# Net spin moment per atom, formation energy and mean nearest-neighbour distance across crystals of space group P4/mmm that contain oxygen

We now look at 12 crystals of space group P4/mmm that contain oxygen. Their net spin moment per atom, formation energy and mean nearest-neighbour distance, as given below, come from PBEsol calculations carried out in VASP.

| crystal | net moment per atom (μB) | formation energy (eV/atom) | mean nearest-neighbour distance (Å) |
|---|---|---|---|
| Mg2MnFeO6 | 0.61 | -1.6493 | 1.981 |
| BaHfFe2O6 | 0.39 | -2.0661 | 2.011 |
| Sr2FeCoO6 | 0.59 | -1.9763 | 2.039 |
| Sr2TiMnO6 | 0.30 | -2.8285 | 2.060 |
| SrCaFe2O4 | 0.73 | -2.0679 | 2.065 |
| Sr2HfMnO6 | 0.30 | -2.8918 | 2.087 |
| Sr2HfCrO6 | 0.20 | -2.9480 | 2.092 |
| Sr2TaRuO6 | 0.10 | -2.5581 | 2.113 |
| La2ScVO6 | 0.19 | -3.2145 | 2.113 |
| ZnFeO2 | 1.01 | -1.0766 | 2.114 |
| Ba2TaFeO6 | 0.39 | -2.6902 | 2.133 |
| BaMnSO2 | 0.65 | -1.5717 | 2.252 |

Crystals with a larger net spin moment per atom mostly have a higher formation energy as well, although this is a tendency rather than a strict rule. Not every pair follows this. Although Sr2HfMnO6 has a larger net spin moment per atom than Sr2TaRuO6 (0.30 μB against 0.10 μB), its formation energy is lower (-2.8918 eV/atom against -2.5581 eV/atom).

These calculations are silent on whether the crystals can be made in practice. Several of them may exist only on paper.